**Screening of fluorine interstitials by maximum shift of a host atom and defect formation energy**

This table brings together the maximum shift of a host atom and defect formation energy of 15 fluorine interstitials. The numbers come from calculations with PBEsol in the unnamed code.

| crystal | crystal structure | defect | max. shift of a host atom (Å) | defect formation energy (eV) |
|---|---|---|---|---|
| Sc5GaN6 | P-3m1 | F interstitial, cell of 49 atoms | 2.2 | -0.953 |
| NaHO | P2_1/m | F interstitial, cell of 25 atoms | 1.6 | -1.628 |
| Ba2CaWO6 | I4/m | F interstitial, cell of 31 atoms | 1.2 | -0.601 |
| CdPtF6 | R-3 | F interstitial, cell of 33 atoms | 1.1 | 0.388 |
| Si4GeC | P3m1 | F interstitial, cell of 25 atoms | 1.0 | -2.557 |
| SiGeO4 | Cmmm | F interstitial, cell of 25 atoms | 0.8 | 3.671 |
| NiF2 | P4_2/mnm | F interstitial, cell of 25 atoms | 0.5 | 3.187 |
| C | P6_3/mmc | F interstitial, cell of 73 atoms | 0.5 | 11.610 |
| MnO2 | P4_2/mnm | F interstitial, cell of 25 atoms | 0.4 | 2.999 |
| Ga7Sb4As3 | Cm | F interstitial, cell of 29 atoms | 0.3 | -2.157 |
| MgZn2CdS4 | P3m1 | F interstitial, +1.5% biaxial strain in the (0001) plane, cell of 33 atoms | 0.3 | -1.961 |
| ThAgPO | P4/nmm | F interstitial, cell of 33 atoms | 0.2 | -0.964 |
| Si4SnC5 | Cm | F interstitial, cell of 31 atoms | 0.1 | 1.190 |
| Ge2Sn | P3m1 | F interstitial, cell of 25 atoms | 0.0 | -2.157 |
| SiGe2Sn | R3m | F interstitial, cell of 33 atoms | 0.0 | -2.102 |

Across this set, knowing the defect formation energy of a crystal says little about its maximum shift of a host atom. The highest defect formation energy belongs to the F interstitial in C and the lowest defect formation energy to the F interstitial in Si4GeC, with 11.610 eV and -2.557 eV respectively. We consider neutral defects only, with energies given for atoms exchanged with the pure elements.